Using LDA as implemented in SIESTA 5.4.2, the band gap, volume per atom and density were computed for 8 crystals that contain selenium. The table summarizes these values. The mean atomic mass needs no calculation, since it is determined by the formula of each crystal.

| crystal | structure | mean atomic mass (u) | band gap (eV) | volume per atom (Å³) | density (g/cm³) |
|---|---|---|---|---|---|
| Mg4Se3S | P-6m2 | 45.77 | 2.15 | 23.4 | 3.25 |
| Co2SeS | P3m1 | 57.22 | 0.00 | 15.6 | 6.08 |
| Mg4Te2SeS | P3m1 | 57.93 | 1.68 | 28.4 | 3.39 |
| LiGeBSe4 | I-4 | 58.04 | 1.55 | 21.9 | 4.40 |
| ZrTiSe4 | I-4m2 | 75.83 | 0.00 | 23.1 | 5.44 |
| Zn6Te5Se | P31m | 92.44 | 1.16 | 26.9 | 5.72 |
| GaSbTeSe2 | Cm | 95.41 | 0.00 | 25.1 | 6.31 |
| Ge4SnTe4Se | P4mm | 99.86 | 0.00 | 27.4 | 6.05 |

The density and the band gap tend to move in opposite directions: most crystals with a higher density have a smaller band gap. The comparison of Zn6Te5Se with ZrTiSe4 runs against this pattern. Although Zn6Te5Se has a higher density (5.72 g/cm³ versus 5.44 g/cm³), its band gap of 1.16 eV is larger than that of ZrTiSe4 (0.00 eV).